# Table of band gap and density for crystals of space group Pm that contain nitrogen

The table lists the band gap and density of 13 crystals of space group Pm that contain nitrogen, which we calculate with PBE in the unnamed code.

| crystal | band gap (eV) | density (g/cm³) |
|---|---|---|
| Si3Ge3N8 | 3.045 | 4.221 |
| SiGe5N8 | 2.228 | 4.831 |
| ZrSi2Ge2SnN8 | 1.821 | 4.628 |
| Si5PbN8 | 1.535 | 4.680 |
| Hf4GeSnN8 | 1.206 | 7.730 |
| YGa3N4 | 1.164 | 5.526 |
| ZrSn2N4 | 0.673 | 5.294 |
| AlIn5Sb4AsN | 0.000 | 5.402 |
| AlGa2InPN3 | 0.000 | 5.029 |
| Ga2In2As3N | 0.000 | 5.529 |
| ZrTa2CN2 | 0.000 | 10.990 |
| TaNb3N4 | 0.000 | 8.194 |
| NbCr2RuCN | 0.000 | 8.029 |

We split the table into the 4 crystals that contain silicon and the others. The mean band gap is 2.157 eV for the first group and 0.338 eV for the second. The band gap tends to fall as the density rises: where the density is higher, the band gap is mostly smaller. Hf4GeSnN8 and AlGa2InPN3 go against this tendency: Hf4GeSnN8 has the higher density (7.730 g/cm³ against 5.029 g/cm³), yet its band gap is larger, 1.206 eV against 0.000 eV. Volumes from PBE tend to be slightly larger than measured ones, which makes densities slightly too low.